### Calculated band gap, electron affinity and ionisation energy for sheets that contain sulfur

The values in the table were obtained from LDA calculations in GPAW and cover the band gap, electron affinity and ionisation energy of 9 sheets that contain sulfur. The geometries came from an earlier relaxation with PBE.

\begin{tabular}{lrrr}
\hline
crystal & band gap (eV) & electron affinity (eV) & ionisation energy (eV) \\
\hline
MnPtS4 & 0.43 & 5.947 & 6.4 \\
BaCaBi2S4F2 & 0.78 & 4.821 & 5.6 \\
Hf4Se5S3 & 0.53 & 5.362 & 5.9 \\
GaS & 2.18 & 4.092 & 6.3 \\
BiAsS3 & 0.89 & 5.487 & 6.4 \\
NbReS4 & 1.20 & 4.766 & 6.0 \\
SiGeSn2Se6S2 & 0.30 & 5.859 & 6.2 \\
SiGeSn2Se2S6 & 0.45 & 6.005 & 6.5 \\
Bi2Sb2Se5S & 0.49 & 5.395 & 5.9 \\
\hline
\end{tabular}

In this set, the band gap was largest for GaS, with 2.18 eV, and smallest for SiGeSn2Se6S2, with 0.30 eV. Crystals with a larger band gap mostly had a smaller electron affinity.

BiAsS3 did not follow this tendency. Its band gap was larger than that of Hf4Se5S3 (0.89 eV against 0.53 eV), yet its electron affinity was larger, at 5.487 eV against 5.362 eV. Among the crystals in the table, 4 contain selenium. Their mean band gap came to 0.44 eV, while the remaining crystals averaged 1.10 eV.